**Crystals that contain zinc, minimum direct gaps**

For 10 crystals that contain zinc I calculated the minimum direct gaps with AM05, using SIESTA. The results are in the table below. All structures come from an earlier relaxation with r2SCAN. I took the mean atomic mass straight from the formula, not from the calculations.

```json
[
  {"crystal": "MgZnO2", "structure": "I-42d", "mean atomic mass (u)": 30.42, "minimum direct gap (eV)": 2.1},
  {"crystal": "MgZnMo2O8", "structure": "P2", "mean atomic mass (u)": 34.13, "minimum direct gap (eV)": 2.3},
  {"crystal": "ZnPt3O6", "structure": "Cmmm", "mean atomic mass (u)": 74.66, "minimum direct gap (eV)": 0.3},
  {"crystal": "Zn3Al2SnO8", "structure": "Cm", "mean atomic mass (u)": 35.49, "minimum direct gap (eV)": 1.9},
  {"crystal": "Cu2ZnSnS4", "structure": "I-4", "mean atomic mass (u)": 54.93, "minimum direct gap (eV)": 0.4},
  {"crystal": "ZnSnO2", "structure": "I-42d", "mean atomic mass (u)": 54.02, "minimum direct gap (eV)": 0.2},
  {"crystal": "Zn3SO2", "structure": "Cmc2_1", "mean atomic mass (u)": 43.37, "minimum direct gap (eV)": 1.5},
  {"crystal": "Zn6Al3GaO12", "structure": "Cm", "mean atomic mass (u)": 33.41, "minimum direct gap (eV)": 1.7},
  {"crystal": "Mg2Zn3O5", "structure": "Cm", "mean atomic mass (u)": 32.47, "minimum direct gap (eV)": 1.7},
  {"crystal": "MgZn2GaInO6", "structure": "Pm", "mean atomic mass (u)": 39.60, "minimum direct gap (eV)": 1.1}
]
```

I see a general tendency for a larger minimum direct gap to go with a lower mean atomic mass. One exception is MgZnMo2O8: its minimum direct gap is larger than that of Mg2Zn3O5 (2.3 eV against 1.7 eV), yet its mean atomic mass is higher (34.13 u against 32.47 u). Of the entries, 4 contain magnesium. Their mean minimum direct gap is 1.8 eV, while the other crystals come to 1.0 eV. Keep in mind that some of these crystals exist only on paper. Whether all of them can be made is not something these calculations show.